The following table holds the effective hole mass and effective electron mass of 10 crystals of three elements. The values come from calculations in GPAW with PBE+D3. The geometries had been relaxed with PBE+D3(BJ) before the present calculations. The column of mean atomic mass is derived from the formula alone.

```json
[
  {"crystal": "GaInSe2", "structure": "R3m", "hole mass (mₑ)": 0.1, "electron mass (mₑ)": 0.07, "mean atomic mass (u)": 86},
  {"crystal": "GaIn3Se4", "structure": "P3m1", "hole mass (mₑ)": 0.1, "electron mass (mₑ)": 0.07, "mean atomic mass (u)": 91},
  {"crystal": "In6Se5S", "structure": "Cm", "hole mass (mₑ)": 0.1, "electron mass (mₑ)": 0.08, "mean atomic mass (u)": 93},
  {"crystal": "Ga3InSe4", "structure": "P3m1", "hole mass (mₑ)": 0.2, "electron mass (mₑ)": 0.09, "mean atomic mass (u)": 80},
  {"crystal": "Ga6Se5S", "structure": "Cm", "hole mass (mₑ)": 0.2, "electron mass (mₑ)": 0.12, "mean atomic mass (u)": 70},
  {"crystal": "CdHgI4", "structure": "P-4m2", "hole mass (mₑ)": 0.6, "electron mass (mₑ)": 0.23, "mean atomic mass (u)": 137},
  {"crystal": "Ag4I3Cl", "structure": "P3m1", "hole mass (mₑ)": 0.7, "electron mass (mₑ)": 0.24, "mean atomic mass (u)": 106},
  {"crystal": "In2SeS", "structure": "P-1", "hole mass (mₑ)": 0.3, "electron mass (mₑ)": 0.25, "mean atomic mass (u)": 85},
  {"crystal": "MgSn5O6", "structure": "P4mm", "hole mass (mₑ)": 1.3, "electron mass (mₑ)": 0.34, "mean atomic mass (u)": 59},
  {"crystal": "BiSbI6", "structure": "R3", "hole mass (mₑ)": 1.3, "electron mass (mₑ)": 0.50, "mean atomic mass (u)": 137}
]
```

In most cases, a larger effective hole mass goes with a larger effective electron mass. Compared with In2SeS, CdHgI4 has a larger effective hole mass (0.6 mₑ against 0.3 mₑ) but an effective electron mass that is smaller (0.23 mₑ against 0.25 mₑ). This pair runs against the tendency. A mean effective electron mass of 0.11 mₑ is found for the 6 crystals that contain selenium, compared with 0.33 mₑ for the rest.